Gap between filled and empty levels and defect formation energy across point defects in crystals that contain gallium

Below are 10 point defects in crystals that contain gallium. The gap between filled and empty levels and defect formation energy in the table come from PBEsol calculations run in Quantum ESPRESSO 7.5.

```
crystal      crystal structure                                                                               defect  gap between filled and empty levels (eV)  defect formation energy (eV)
Sc2AlGaO6                   R3                                                  Al-on-Ga antisite, cell of 40 atoms                                     4.392                          -2.8
AlGa2N3                   Imm2                                                  Al-on-Ga antisite, cell of 30 atoms                                     2.541                          -1.7
Al2GaIn2P5                Imm2                                                  Al-on-In antisite, cell of 30 atoms                                     1.437                          -0.7
GaInO3                P6_3/mmc                                                  In-on-Ga antisite, cell of 30 atoms                                     1.549                           1.2
Al2GaAsP2                 P3m1                                                    Cu interstitial, cell of 25 atoms                                     0.000                           1.6
Al2GaIn3Sb6              P-4m2                                           Sb vacancy (site 3 of 3), cell of 23 atoms                                     0.000                           2.4
AlGa2As2P                I-4m2                                                   P-on-Ga antisite, cell of 30 atoms                                     0.346                           2.4
GaAlAs2                     Cm  As vacancy (site 1 of 4), −0.8% biaxial strain in the (100) plane, cell of 31 atoms                                     0.000                           3.2
Al5GaP6                     Pm                                                     P interstitial, cell of 25 atoms                                     0.000                           3.3
Al5GaN6                   P3m1                                            N vacancy (site 1 of 6), cell of 47 atoms                                     0.000                           5.5
```

There is a tendency for the gap between filled and empty levels to be smaller where the defect formation energy is higher. The P-on-Ga antisite in AlGa2As2P and the Cu interstitial in Al2GaAsP2 go against this: the defect formation energy of the P-on-Ga antisite in AlGa2As2P is higher (2.4 eV against 1.6 eV), yet its gap between filled and empty levels is larger (0.346 eV against 0.000 eV). For the 3 crystals that contain arsenic, the mean gap between filled and empty levels comes to 0.115 eV, compared with 1.417 eV for all other entries.

The defect energies are for neutral defects, with atoms exchanged against the pure elements.